### Crystals that contain tantalum: density and mean nearest-neighbour distance

We calculated density and mean nearest-neighbour distance for 14 crystals that contain tantalum. The runs used PBEsol in VASP. Results are in the table. Mean atomic mass is included for reference. It is derived from the formula alone.

| crystal | structure | density (g/cm³) | mean nearest-neighbour distance (Å) | mean atomic mass (u) |
|---|---|---|---|---|
| Ta4NbN5 | P-6m2 | 13.822 | 2.215 | 88.67 |
| Ba2TaInO6 | P4/mmm | 7.703 | 2.180 | 66.64 |
| TaWMo3N5 | P3m1 | 11.863 | 2.164 | 72.27 |
| Ba2TaAsO6 | P4/mmm | 7.486 | 2.169 | 62.65 |
| TiTaSiGe | Pmm2 | 8.826 | 2.582 | 82.38 |
| MgTaInC | P-6m2 | 8.528 | 2.399 | 83.02 |
| HfTa4C5 | R-3m | 14.289 | 2.229 | 96.23 |
| TaAl3Ag2 | P4mm | 8.106 | 2.806 | 79.61 |
| TiTaV2Si4 | Pmm2 | 6.562 | 2.558 | 55.38 |
| TaIn | CsCl type | 12.983 | 2.907 | 147.88 |
| Ta3SiGe5 | C2 | 11.066 | 2.624 | 103.79 |
| Ta2CS | Amm2 | 11.861 | 2.176 | 101.49 |
| HfTaNbN3 | Amm2 | 12.502 | 2.224 | 82.39 |
| Ta3B2C | Amm2 | 13.470 | 1.960 | 96.08 |

The trend is positive. Crystals whose mean atomic mass is higher usually show a higher density. An exception: MgTaInC has a higher mean atomic mass than TaWMo3N5 (83.02 u, 72.27 u), but a lower density (8.528 g/cm³, 11.863 g/cm³). The volume per atom of MgTaInC is 16.2 Å³. For TaWMo3N5 it is 10.1 Å³. This is why MgTaInC is less dense, even with heavier atoms. Density equals mean atomic mass divided by volume per atom.